This table summarises the Debye temperature and lattice parameter a of 7 crystals of the CsCl type. Each value comes from an r2SCAN+rVV10 calculation run in VASP 6.6.1.

| crystal | elastic Debye temperature (K) | a (Å) |
|---|---|---|
| AlCo | 681.67 | 2.816 |
| FeCo | 545.56 | 2.828 |
| AlRu | 543.57 | 2.980 |
| TiRu | 515.78 | 3.064 |
| MgAg | 298.21 | 3.287 |
| RbAu | 123.37 | 4.040 |
| TlI | 117.63 | 4.196 |

In terms of lattice parameter a, the extremes are TlI (4.196 Å) and AlCo (2.816 Å). The ranking by lattice parameter a is the exact reverse of the ranking by Debye temperature.